Using GPAW with HSE06@PBE, we calculated the minimum direct gap and ionisation energy for 11 films with (001) faces. The table shows what came out. All structures used here had first been relaxed with PBE.

| crystal | crystal structure | film | minimum direct gap (eV) | ionisation energy (eV) |
|---|---|---|---|---|
| ZnWO4(001) | P2/c | 5.0 Å | 5.74 | 9.103 |
| MoPbO4(001) | I4_1/a | 9.2 Å | 4.18 | 8.021 |
| RbF(001) | rock salt | 14.4 Å | 6.78 | 7.442 |
| LiAlO2(001) | P4_12_12 | 4.7 Å | 5.08 | 7.348 |
| MgS(001) | – | 10 Å, Mg at the surface | 4.26 | 6.271 |
| ZnS2(001) | Pa-3 | 9.0 Å | 2.87 | 5.796 |
| Mg2ZnO3(001) | Immm | 13.6 Å | 3.07 | 5.792 |
| Bi2Se3(001) | Pnma | 5.7 Å | 1.44 | 5.572 |
| RuP4(001) | P-1 | 18.8 Å | 1.20 | 5.503 |
| CaSe(001) | rock salt | 11.9 Å | 3.38 | 5.418 |
| RbH(001) | rock salt | 6.0 Å | 4.14 | 4.245 |

The ionisation energy and the minimum direct gap mostly rise together here. ZnS2(001) and RbH(001) go against this. Although ZnS2(001) has the higher ionisation energy of the two, 5.796 eV against 4.245 eV, its minimum direct gap is smaller, 2.87 eV against 4.14 eV. Of the crystals in the table, RbF(001) has the largest minimum direct gap, at 6.78 eV, and RuP4(001) has the smallest minimum direct gap, at 1.20 eV.